**Results for point defects in crystals that contain tantalum: outward shift of the neighbours, maximum shift of a host atom and defect formation energy**

This section reports calculated values of the outward shift of the neighbours, maximum shift of a host atom and defect formation energy for 13 point defects in crystals that contain tantalum. All calculations were carried out in VASP 6.6.1 at the PBE level.

```
crystal    crystal structure                                                                            defect  mean outward shift of neighbours (Å)  max. shift of a host atom (Å)  defect formation energy (eV)
LiTa2AgO6                 R3                                        Ta vacancy (site 2 of 2), cell of 39 atoms                                 0.164                          1.190                          13.0
MgTaNbO6              P4_2nm                                                      Ta vacancy, cell of 35 atoms                                 0.257                          0.655                          16.9
TaHgO3      cubic perovskite                                                      Ta vacancy, cell of 39 atoms                                 0.053                          0.497                           8.3
K3Ta2NbO9              P-3m1                                                      Ta vacancy, cell of 29 atoms                                 0.194                          0.348                          16.9
Ta3VO8                  Cmmm                                         O vacancy (site 1 of 3), cell of 23 atoms                                -0.176                          0.212                           5.7
LiTaO3                   R-3                                                      Li vacancy, cell of 39 atoms                                 0.090                          0.199                           5.4
LaTaO4                P2_1/c                                         O vacancy (site 4 of 4), cell of 23 atoms                                 0.023                          0.163                           6.3
TaCu3Se4               P-43m                                                      Ta vacancy, cell of 31 atoms                                -0.149                          0.149                           5.0
TaNb5N6                 Pmm2                                        Nb vacancy (site 1 of 3), cell of 23 atoms                                 0.088                          0.117                           3.7
TiTaNb2C4               P2/m                                        Nb vacancy (site 1 of 2), cell of 31 atoms                                 0.042                          0.093                           4.9
KTaO3                 P4/mmm  O vacancy (site 1 of 2), −1% biaxial strain in the (001) plane, cell of 29 atoms                                 0.048                          0.092                           6.1
TaNbC2                  R-3m                               C vacancy (next to 3 Nb and 3 Ta), cell of 31 atoms                                 0.059                          0.064                           0.4
ZrTaC2                  R-3m                                               Zr-on-Ta antisite, cell of 28 atoms                                 0.049                          0.050                          -0.4
```

The maximum shift of a host atom and the defect formation energy show a broad tendency to go together. Crystals with a larger maximum shift of a host atom mostly also have a higher defect formation energy. A counterexample is provided by the Ta vacancy in TaCu3Se4 and the O vacancy in KTaO3. The former has the larger maximum shift of a host atom, 0.149 Å as opposed to 0.092 Å, but the lower defect formation energy, 5.0 eV as opposed to 6.1 eV. The comparison between the O vacancy in Ta3VO8 and the O vacancy in LaTaO4 yields an additional exception, since the O vacancy in Ta3VO8 combines the larger maximum shift of a host atom (0.212 Å versus 0.163 Å) with a defect formation energy that is lower than that of the O vacancy in LaTaO4 (5.7 eV versus 6.3 eV). Defect energies here refer to neutral defects, with the pure elements as the source and sink of exchanged atoms.